**The lattice parameter c, volume per atom and band gap of crystals of space group Pmn2_1 that contain oxygen**

I used Quantum ESPRESSO with LDA to calculate the lattice parameter c, volume per atom and band gap for 8 crystals of space group Pmn2_1 that contain oxygen. The table gives the values I obtained. As is usual for LDA, the calculated band gaps are expected to be smaller than measured ones. Compared with measured values, volumes from LDA are usually slightly too small, and the densities slightly too high as a result.

| crystal | c (Å) | volume per atom (Å³) | band gap (eV) |
|---|---|---|---|
| GaHO2 | 4.8458 | 7.569 | 3.747 |
| NbVO4 | 4.6331 | 10.466 | 0.000 |
| TaVO4 | 4.6141 | 10.521 | 0.000 |
| InHO2 | 5.2230 | 9.513 | 2.179 |
| SiGeO4 | 4.2625 | 8.423 | 3.228 |
| SiPbO4 | 4.4182 | 10.476 | 0.471 |
| GePbO4 | 4.5810 | 11.363 | 0.238 |
| AlHO2 | 4.6567 | 6.782 | 6.409 |

There is a rough trend in the table. The crystals with a larger volume per atom usually have a smaller band gap. I noticed at least one case that does not fit. With 11.363 Å³, the volume per atom of GePbO4 is larger than the 10.466 Å³ of NbVO4, but the band gap of GePbO4 is larger, at 0.238 eV against 0.000 eV. The volume per atom ranges from 6.782 Å³ for AlHO2 to 11.363 Å³ for GePbO4.